CP2K 2026.2 was used to calculate the density and volume per atom of 12 crystals of space group I4/mmm with LDA, and the results were entered in the table.

| crystal | density (g/cm³) | volume per atom (Å³) |
|---|---|---|
| ZrAl8 | 3.489 | 16.24 |
| Cs2NaLaBr2Cl4 | 3.753 | 32.27 |
| Mg4CuO5 | 4.358 | 9.17 |
| Ca2Bi | 5.164 | 30.99 |
| Sn4PbS5 | 5.980 | 23.39 |
| Cs2HgF4 | 6.152 | 20.91 |
| YNi2B2C | 6.497 | 10.22 |
| Cd4PbS5 | 6.619 | 20.50 |
| Cd5Te4Se | 7.429 | 25.74 |
| Ga2InN3 | 7.828 | 10.47 |
| AlGaNi12Si2 | 8.614 | 10.33 |
| Bi2SO2 | 9.258 | 17.29 |

Sorting the crystals by density left their values of volume per atom without any clear pattern. For the densities, the mean atomic mass (in u) was divided by the volume per atom (in Å³), and the result was multiplied by 1.6605 to convert it to g/cm³. With LDA, volumes usually come out slightly below measured values. The densities recorded here were therefore expected to be slightly too high. The calculations did not settle whether each of these crystals can be made. Some of them exist only on paper.